## Calculated maximum gap near the Fermi level and substitution energy of selenium-doped crystals

The table below lists the maximum gap near the Fermi level and substitution energy of 21 selenium-doped crystals, calculated with PBE in GPAW.

```
crystal     crystal structure                                                               defect  max. gap near the Fermi level (eV)  substitution energy (eV)
Zn2TeS                    R3m                                           Se-doped, cell of 28 atoms                                 0.3                      0.02
Al2BAs3                  P3m1                                           Se-doped, cell of 24 atoms                                 0.5                      0.36
CdTe              zinc blende                                           Se-doped, cell of 32 atoms                                 0.6                     -0.26
Cu3BiS3            P2_12_12_1                                           Se-doped, cell of 28 atoms                                 0.6                      0.14
ZnCd3Te4                P-43m                                           Se-doped, cell of 32 atoms                                 0.7                     -0.29
NaMgAs                 P4/nmm                                           Se-doped, cell of 24 atoms                                 0.8                     -0.08
Al6Sb2As3P                 Cm                                           Se-doped, cell of 36 atoms                                 0.8                      0.46
Zr2Rh2BiSb                R3m                                           Se-doped, cell of 24 atoms                                 0.9                      0.33
BAs                  wurtzite   Se-doped, −2% biaxial strain in the (0001) plane, cell of 36 atoms                                 1.0                      1.98
CdS                    P6_3mc                                           Se-doped, cell of 48 atoms                                 1.0                      0.10
Al2AsP                     Pm                                           Se-doped, cell of 24 atoms                                 1.3                      0.38
Al4AsP3                 P-4m2  Se-doped, +1.5% biaxial strain in the (001) plane, cell of 32 atoms                                 1.4                      0.59
TaCu3S4                 P-43m                                           Se-doped, cell of 32 atoms                                 1.9                      0.21
S                      P3_121                                           Se-doped, cell of 27 atoms                                 2.4                      0.08
ZrSO                    P2_13                                           Se-doped, cell of 24 atoms                                 2.4                      0.55
Cs2HfCl6                Fm-3m                                           Se-doped, cell of 36 atoms                                 2.8                      3.08
NaBr                rock salt                                           Se-doped, cell of 32 atoms                                 3.2                      2.97
Mg2ZnCl6                    –                                    Se-doped, sheet, cell of 27 atoms                                 3.4                      2.70
RbCl                     R-3m    Se-doped, +1% biaxial strain in the (111) plane, cell of 32 atoms                                 3.5                      3.30
CsRb3ICl3               Pm-3m                                           Se-doped, cell of 32 atoms                                 3.6                      2.41
LiBr                   I4/mmm    Se-doped, +2% biaxial strain in the (001) plane, cell of 32 atoms                                 3.8                      2.74
```

Among the crystals in the table, Se-doped LiBr has the largest maximum gap near the Fermi level, at 3.8 eV, and Se-doped Zn2TeS has the smallest maximum gap near the Fermi level, at 0.3 eV. On the whole, a higher substitution energy is accompanied by a larger maximum gap near the Fermi level. Se-doped Al6Sb2As3P and Se-doped S go against this tendency. Se-doped Al6Sb2As3P has the higher substitution energy of the two (0.46 eV against 0.08 eV). Yet its maximum gap near the Fermi level is smaller: 0.8 eV against 2.4 eV. Se-doped Al2BAs3 and Se-doped NaMgAs likewise do not follow the tendency. Se-doped Al2BAs3 shows the higher substitution energy, 0.36 eV compared with -0.08 eV for Se-doped NaMgAs, but its maximum gap near the Fermi level, 0.5 eV, is smaller than the 0.8 eV of Se-doped NaMgAs. Averaged over the 4 crystals that contain chlorine, the maximum gap near the Fermi level is 3.3 eV. The remaining crystals average 1.4 eV. Defect energies are given for neutral defects, taking the pure elements as the source and sink of exchanged atoms.